## Surface energy and work function: calculated values for films that contain nickel

Below are the surface energy and work function of 9 films that contain nickel. Each value was computed with PBE in SIESTA 5.4.2.

```json
[
  {"crystal": "NbAl2Ni(100)", "crystal structure": "I-4m2", "film": "7.6 Å", "surface energy (J/m²)": 1.94, "work function (eV)": 3.7},
  {"crystal": "HfNi2Si2(100)", "crystal structure": "I4/mmm", "film": "3.7 Å", "surface energy (J/m²)": 2.18, "work function (eV)": 4.2},
  {"crystal": "NiPdGe2(010)", "crystal structure": "P2_1/m", "film": "7.1 Å", "surface energy (J/m²)": 1.31, "work function (eV)": 4.3},
  {"crystal": "NiGe(100)", "crystal structure": "Pnma", "film": "8.0 Å", "surface energy (J/m²)": 1.83, "work function (eV)": 4.4},
  {"crystal": "MnCo2Ni(110)", "crystal structure": "Pmm2", "film": "6.1 Å", "surface energy (J/m²)": 2.30, "work function (eV)": 4.4},
  {"crystal": "Ni3Sn(0001)", "crystal structure": "P6_3/mmc", "film": "8.5 Å", "surface energy (J/m²)": 1.65, "work function (eV)": 4.5},
  {"crystal": "Co2NiSi6(100)", "crystal structure": "Immm", "film": "3.8 Å", "surface energy (J/m²)": 1.61, "work function (eV)": 4.5},
  {"crystal": "NiIrGe2(100)", "crystal structure": "Pmn2_1", "film": "3.6 Å", "surface energy (J/m²)": 1.30, "work function (eV)": 4.6},
  {"crystal": "NiPdTeSe(11-20)", "crystal structure": "P3m1", "film": "7.9 Å", "surface energy (J/m²)": 0.49, "work function (eV)": 4.8}
]
```

The surface energy is highest for MnCo2Ni(110) (2.30 J/m²) and lowest for NiPdTeSe(11-20) (0.49 J/m²). As a rule, a larger work function goes with a lower surface energy, though not in every case. MnCo2Ni(110) and NbAl2Ni(100) run against this tendency. Although the work function of MnCo2Ni(110) is larger, 4.4 eV as against 3.7 eV, its surface energy (2.30 J/m²) is higher than that of NbAl2Ni(100) (1.94 J/m²).